For 12 crystals of space group Fmm2, the minimum direct gaps were calculated with HSE06@PBE in GPAW and are given below. Structure relaxation was done separately, with PBE, before these calculations. Mean atomic masses are taken from the chemical formula, not calculated.

```
crystal       mean atomic mass (u)  minimum direct gap (eV)
Si3SnO8                      27.58                     5.26
Mg2Zn2TeSe3                  67.99                     2.38
Cs2Au2Br3Cl3                100.58                     1.50
Al3GaAs2P2                   45.31                     2.15
Al2Ga2PN3                    33.30                     2.10
Rb2Au2I3Cl3                 105.19                     0.93
ZrSi3O8                      25.29                     6.54
Si3CO8                       18.69                     7.10
Al3GaSb2As2                  68.00                     1.08
K2Au2I3Cl3                   95.92                     0.90
Cs2SnI3Br3                  111.66                     1.33
Al3InAs2P2                   50.94                     2.13
```

Si3CO8 marks the upper end of the minimum direct gap range with 7.10 eV, and K2Au2I3Cl3 the lower end with 0.90 eV. Across the table, the mean atomic mass largely falls as the minimum direct gap rises. Mg2Zn2TeSe3 has a larger minimum direct gap than Al2Ga2PN3, 2.38 eV against 2.10 eV, but a higher mean atomic mass, 67.99 u against 33.30 u. This runs against the trend. A further exception: Cs2SnI3Br3 has the larger minimum direct gap (1.33 eV against 0.90 eV for K2Au2I3Cl3), yet its mean atomic mass is higher (111.66 u against 95.92 u). Crystals that contain silicon, 3 in total, average 6.30 eV in minimum direct gap. The remaining crystals average 1.61 eV.